### Electron affinity, ionisation energy and band gap of films that contain carbon

So we have 6 films that contain carbon. For each, the table shows the electron affinity, ionisation energy and band gap, calculated with PBE. The code was VASP.

| crystal | crystal structure | film | electron affinity (eV) | ionisation energy (eV) | band gap (eV) |
|---|---|---|---|---|---|
| CO2(101) | P4_12_12 | 9.9 Å | 4.76 | 9.4 | 4.681 |
| Si2GeC(100) | Pmn2_1 | 8.4 Å | 4.54 | 4.9 | 0.322 |
| LaB5C(110) | P4mm | 5.9 Å | 4.42 | 4.7 | 0.280 |
| In2TeC(11-20) | R3m | 8.0 Å | 4.21 | 4.8 | 0.641 |
| TiSiC2(11-20) | P3m1 | 6.4 Å | 3.63 | 4.5 | 0.877 |
| HfTiSi2C4(11-20) | P3m1 | 6.5 Å | 3.10 | 3.9 | 0.775 |

Put the electron affinity next to the ionisation energy. Mostly, when one goes up, so does the other. The trend isn't perfect. Compare LaB5C(110) with In2TeC(11-20). Electron affinity: 4.42 eV and 4.21 eV. Ionisation energy: 4.7 eV and 4.8 eV. So LaB5C(110) has the larger electron affinity, but its ionisation energy is lower. For the ionisation energy, the two ends are CO2(101) at 9.4 eV and HfTiSi2C4(11-20) at 3.9 eV.